The table lists the lattice parameter a and density of 8 crystals of space group P3m1, calculated with PBE+U in SIESTA. The mean atomic mass was not a result of the calculations but followed from the chemical formula.

| crystal | mean atomic mass (u) | a (Å) | density (g/cm³) |
|---|---|---|---|
| ZrSi3O8 | 25.3 | 5.4944 | 2.054 |
| TiSiSn2O8 | 36.8 | 5.9855 | 2.380 |
| TiSn3O8 | 44.3 | 6.3035 | 2.515 |
| ZrSn3O8 | 47.9 | 6.3867 | 2.596 |
| BaSrMnSnO6 | 49.5 | 5.7503 | 5.380 |
| BaSrSnPbO6 | 64.7 | 6.0933 | 5.764 |
| Zr2TiPb3O9 | 66.4 | 5.8407 | 7.710 |
| Hf2TiPb3O9 | 78.0 | 5.8140 | 9.217 |

The largest lattice parameter a in the table was found for ZrSn3O8, at 6.3867 Å, and the smallest for ZrSi3O8, at 5.4944 Å. We found no systematic connection between the mean atomic mass and the lattice parameter a here. The 5 crystals that contain tin had a mean lattice parameter a of 6.1039 Å, compared with 5.7164 Å for the others.